Gathered in the table are 7 crystals of two elements, together with their product of resistivity and mean free path, Drude plasma energy and density as calculated with VASP using PBEsol.

```json
[
  {"crystal": "W2C", "structure": "Pnnm", "resistivity × mean free path (×10⁻¹⁶ Ω m²)": 7.9, "Drude plasma energy (eV)": 6.325, "density (g/cm³)": 17.1},
  {"crystal": "Ta2Co", "structure": "I4/mcm", "resistivity × mean free path (×10⁻¹⁶ Ω m²)": 12.4, "Drude plasma energy (eV)": 3.740, "density (g/cm³)": 15.5},
  {"crystal": "CoW2", "structure": "fluorite", "resistivity × mean free path (×10⁻¹⁶ Ω m²)": 5.7, "Drude plasma energy (eV)": 6.789, "density (g/cm³)": 15.3},
  {"crystal": "Ni3Pt", "structure": "Cmmm", "resistivity × mean free path (×10⁻¹⁶ Ω m²)": 5.0, "Drude plasma energy (eV)": 6.216, "density (g/cm³)": 13.1},
  {"crystal": "Pd2Mo", "structure": "Immm", "resistivity × mean free path (×10⁻¹⁶ Ω m²)": 8.4, "Drude plasma energy (eV)": 5.607, "density (g/cm³)": 11.8},
  {"crystal": "RuSe2", "structure": "rutile", "resistivity × mean free path (×10⁻¹⁶ Ω m²)": 26.1, "Drude plasma energy (eV)": 2.730, "density (g/cm³)": 7.2},
  {"crystal": "ZrTe2", "structure": "C2/m", "resistivity × mean free path (×10⁻¹⁶ Ω m²)": 28.2, "Drude plasma energy (eV)": 3.175, "density (g/cm³)": 6.7}
]
```

The density spans the range from 6.7 g/cm³ for ZrTe2 to 17.1 g/cm³ for W2C. The data suggest that the Drude plasma energy is generally higher in crystals whose density is higher. One departure from the trend concerns Ta2Co and Ni3Pt. Although the density of Ta2Co is higher, at 15.5 g/cm³ compared with 13.1 g/cm³, its Drude plasma energy is lower, 3.740 eV against 6.216 eV.